Logged here are 13 crystals that contain oxygen with their effective electron mass, minimum direct gap and effective hole mass, computed at the RPBE level using GPAW. Before these calculations, all structures were relaxed with PBEsol. Mean atomic masses are worked out from the formulae alone and are not part of the computed results.

| crystal | electron mass (mₑ) | minimum direct gap (eV) | mean atomic mass (u) | hole mass (mₑ) |
|---|---|---|---|---|
| GaInO3 (P6_3/mmc) | 0.20 | 1.91 | 46.51 | 1.573 |
| GeSnO4 (P-42_1m) | 0.20 | 1.11 | 42.56 | 1.495 |
| TiPb3O6 (P4/mmm) | 0.23 | 0.85 | 76.55 | 0.567 |
| Nb2PbO6 (R3) | 4.20 | 2.79 | 54.33 | 2.055 |
| CrIn2O6 (P-31m) | 1.36 | 0.68 | 41.96 | 0.849 |
| LuYSi2O7 (C2) | 0.52 | 5.17 | 39.28 | 2.738 |
| GaBiO3 (P6_3/mmc) | 0.32 | 1.88 | 65.34 | 1.292 |
| AlGaIn2O6 (P-6m2) | 0.24 | 2.29 | 42.23 | 1.835 |
| MgTa2O6 (P-42_1m) | 1.32 | 3.44 | 53.58 | 2.197 |
| ZnBe3O4 (Amm2) | 0.46 | 3.73 | 19.55 | 1.353 |
| Si2As3PO14 (P1) | 0.50 | 2.70 | 26.79 | 2.439 |
| SiGe2SnO8 (P2/m) | 0.26 | 1.84 | 35.00 | 1.460 |
| NbAlSi2O8 (I-4m2) | 1.52 | 3.60 | 25.34 | 1.934 |

By and large, the minimum direct gap rises with the effective hole mass. Crystals whose effective hole mass is larger tend to have a minimum direct gap that is larger. AlGaIn2O6 goes against this: its effective hole mass is larger than that of ZnBe3O4 (1.835 mₑ against 1.353 mₑ), yet its minimum direct gap is smaller (2.29 eV against 3.73 eV).